Calculations with PBE, carried out in GPAW, give the formation energies of the 16 crystals of space group Pmm2 listed below. No calculation is needed for the mean atomic mass, which is given by the formula.

\begin{tabular}{lrr}
\hline
crystal & formation energy (eV/atom) & mean atomic mass (u) \\
\hline
InB3Sb4 & 0.416 & 79.3 \\
Sn2TeN & 0.398 & 94.8 \\
GeSnPb2 & 0.189 & 151.4 \\
Si5Ge8Pb3 & 0.178 & 83.9 \\
GaAg6Bi & 0.080 & 115.7 \\
RhRu11 & -0.001 & 101.2 \\
Zr4Hf3In & -0.066 & 126.9 \\
AlInSbAs & -0.225 & 84.6 \\
In2AsP & -0.248 & 83.9 \\
Sn8Te3Se3S2 & -0.333 & 102.1 \\
ZrTiSiGe & -0.537 & 60.0 \\
Na2BiSbSeS3 & -0.663 & 69.0 \\
K2TaNbS6 & -1.012 & 54.4 \\
MoTeO6 & -1.285 & 39.9 \\
GeSn3O8 & -1.596 & 46.4 \\
NaYSO & -2.088 & 40.0 \\
\hline
\end{tabular}

- InB3Sb4 has the highest formation energy in the table, 0.416 eV/atom, and NaYSO the lowest formation energy, −2.088 eV/atom.
- Where the mean atomic mass is higher, the formation energy is mostly higher too.
- Against this trend, Zr4Hf3In has a higher mean atomic mass than InB3Sb4 (126.9 u and 79.3 u), but a formation energy that is lower, −0.066 eV/atom as opposed to 0.416 eV/atom.
- Another counterexample is provided by Sn8Te3Se3S2 and Si5Ge8Pb3. With 102.1 u, Sn8Te3Se3S2 has a higher mean atomic mass than Si5Ge8Pb3, which has 83.9 u, but the formation energy of Sn8Te3Se3S2, −0.333 eV/atom, is lower than that of Si5Ge8Pb3, 0.178 eV/atom.
- Averaged over the 3 crystals that contain oxygen, the formation energy is −1.656 eV/atom. For the remaining crystals the mean is −0.140 eV/atom.

It should be kept in mind that such calculations say nothing about whether every one of these crystals can be made. Some exist only on paper.